## Crystals of space group F-43m, with calculated density, minimum optical phonon frequency, elastic constant C11 and mean nearest-neighbour distance

Listed below are 15 crystals of space group F-43m with their density, minimum optical phonon frequency, elastic constant C11 and mean nearest-neighbour distance, as calculated with PET-OMat-S in UPET.

| crystal | density (g/cm³) | min. optical phonon at Γ (cm⁻¹) | C11 (GPa) | mean nearest-neighbour distance (Å) |
|---|---|---|---|---|
| ScHfIr4 | 16.29 | -72.34 | 333.5 | 2.7628 |
| SrZrPt4 | 14.05 | 29.52 | 215.9 | 2.8702 |
| GdAgHgPt | 12.83 | 50.37 | 82.9 | 3.0284 |
| ZnNiCuAu | 11.70 | 122.55 | 127.6 | 2.6074 |
| AlCoAgIr | 11.25 | 128.64 | 170.4 | 2.6448 |
| NiCuRhRu | 10.48 | 154.36 | 144.2 | 2.5605 |
| Ni2AgSn | 9.52 | 126.35 | 115.7 | 2.6913 |
| LiMgAuPd | 8.53 | 122.06 | 79.1 | 2.7658 |
| ZrHfAlNi | 8.43 | 100.69 | 102.6 | 2.8330 |
| TiCu4Mo | 8.27 | 99.96 | 240.0 | 2.5560 |
| ErYZnCd | 7.37 | 81.19 | 80.0 | 3.1661 |
| MnAlCoSn | 7.10 | 100.23 | 64.3 | 2.7019 |
| MnAlNiSn | 6.85 | 89.92 | 47.0 | 2.7326 |
| VAl4HgSe8 | 5.12 | 53.98 | 81.8 | 2.5611 |
| Ti4FeS8 | 3.37 | 43.63 | 51.0 | 2.3482 |

The crystals with the higher density generally also had the higher elastic constant C11. Not every crystal followed this tendency. GdAgHgPt, with a density of 12.83 g/cm³, had a higher density than TiCu4Mo (8.27 g/cm³), yet its elastic constant C11 of 82.9 GPa was lower than the 240.0 GPa of TiCu4Mo. In the table of phonon frequencies, negative values stood for imaginary frequencies, which showed that the structure was not stable in this form.